The following table gives calculated values for the change in volume per atom and substitution energy of 16 point defects in crystals that contain vanadium. All values come from MACE-MPA-0 calculations performed in MACE.

| crystal | crystal structure | defect | change in volume (%) | substitution energy (eV) |
|---|---|---|---|---|
| TaVC2 | R-3m | Pb-doped, cell of 28 atoms | 2.95 | 6.9 |
| VMoN2 | P-6m2 | Sb-doped, cell of 32 atoms | 1.85 | 5.1 |
| TaVC | P3m1 | Cl-doped, cell of 27 atoms | 2.19 | 2.9 |
| VCo2Sn | Heusler | Bi-doped, cell of 32 atoms | 1.47 | 1.7 |
| VTl3Se4 | I-43m | As-doped, cell of 32 atoms | -0.48 | 1.6 |
| V3Co2NiSi3 | P3m1 | Pd-doped, cell of 36 atoms | 1.21 | 0.4 |
| V3Pt | Pm-3n | Mo-doped, cell of 32 atoms | 0.72 | 0.3 |
| VFe2N3 | P3m1 | Nb-doped, cell of 24 atoms | 1.36 | 0.3 |
| V3B2 | P4/mbm | Ta-doped, cell of 30 atoms | 1.43 | 0.3 |
| HfV2 | cubic Laves | Ta-doped, cell of 24 atoms | 1.91 | -0.3 |
| Ti2TaVSi4 | Pmm2 | Zr-doped, cell of 32 atoms | 2.26 | -0.3 |
| V3Pd | Pm-3n | Ti-doped, cell of 32 atoms | 0.88 | -0.3 |
| V3Sn | Pm-3n | Ti-doped, cell of 32 atoms | 0.56 | -0.5 |
| Ca3VAs2C | P-6m2 | Ta-doped, cell of 28 atoms | 0.72 | -0.7 |
| VPt3 | Cu3Au type | Ta-doped, cell of 32 atoms | 0.78 | -0.7 |
| TiVSi2 | Cmmm | Y-doped, cell of 32 atoms | 6.81 | -1.7 |

The change in volume per atom is largest for Y-doped TiVSi2, with 6.81 %, and smallest for As-doped VTl3Se4, with -0.48 %. The values of the substitution energy and the change in volume per atom vary independently of each other in this table, as far as can be seen. Only neutral defects are treated, and the energies assume that atoms are exchanged with the pure elements.